Computed band gaps for a set of crystals of space group P6_3mc

Using optB88-vdW as implemented in CP2K, we computed the band gaps of 14 crystals of space group P6_3mc, and the table shows them side by side. The mean atomic mass column is read off the formula, not computed in the runs.

```
crystal,band gap (eV),mean atomic mass (u)
CdS,0.90,72.2
TaSeS,0.00,97.3
WSe2,1.07,113.9
Al2CuIr,0.00,77.4
SnS2,0.81,60.9
GaInS2,0.70,62.2
MoTeSe,0.76,100.8
VAlC2,0.68,25.5
ZrTeSe,0.00,99.3
GaInSe2,0.15,85.6
WTeSe,0.90,130.1
NbAlC2,0.52,36.0
TiNbAlC,0.00,44.9
TaAlC2,0.94,58.0
```

Set against each other, the mean atomic masses and band gaps of these crystals scatter without a clear pattern. The mean atomic mass of MoTeSe is 100.8 u, almost that of ZrTeSe, 99.3 u. Their band gaps, 0.76 eV and 0.00 eV, are clearly apart. No simple trend in band gap appears down the group: VAlC2 0.68 eV, NbAlC2 0.52 eV, TaAlC2 0.94 eV.